# Ionisation energy, band gap and electron affinity of films with (010) faces that contain oxygen

What follows is a table of ionisation energy, band gap and electron affinity for 9 films with (010) faces that contain oxygen, computed with AM05 in SIESTA 5.4.2. Before these calculations, the structures were relaxed with PBEsol, which is a different method from the one used for the values here.

```
crystal         crystal structure    film  ionisation energy (eV)  band gap (eV)  electron affinity (eV)
YTaO4(010)                   P2/c  10.8 Å                    7.37           4.07                   3.297
Ge2PNO(010)                    Cc   9.3 Å                    5.52           1.30                   4.229
TaAlO4(010)                  Pbcn  16.9 Å                    6.89           3.14                   3.745
Ba2TaBiO6(010)               C2/m  12.1 Å                    4.84           2.71                   2.134
VTlO3(010)                   Pbcm  16.4 Å                    6.69           2.66                   4.024
TaNbO5(010)                    Cm   7.7 Å                    6.20           2.29                   3.918
MgSnO2(010)                P2_1/m   3.5 Å                    4.43           1.72                   2.707
ZrO2(010)                    Pnma   6.8 Å                    5.57           3.50                   2.064
SiGeAs2O(010)                  Cc  12.7 Å                    5.09           0.89                   4.206
```

As a rough guide, the crystals whose electron affinity is larger are mostly the ones whose band gap is smaller. Compare YTaO4(010) with Ba2TaBiO6(010): the electron affinity is 3.297 eV for YTaO4(010) and 2.134 eV for Ba2TaBiO6(010), so YTaO4(010) has the larger electron affinity. Even so, its band gap of 4.07 eV is larger than the 2.71 eV of Ba2TaBiO6(010). A further case is TaAlO4(010) compared with MgSnO2(010). Its electron affinity is larger, 3.745 eV rather than 2.707 eV, while its band gap is larger, 3.14 eV rather than 1.72 eV. Ge2PNO(010) has the largest electron affinity in the table, at 4.229 eV. The smallest electron affinity belongs to ZrO2(010), at 2.064 eV.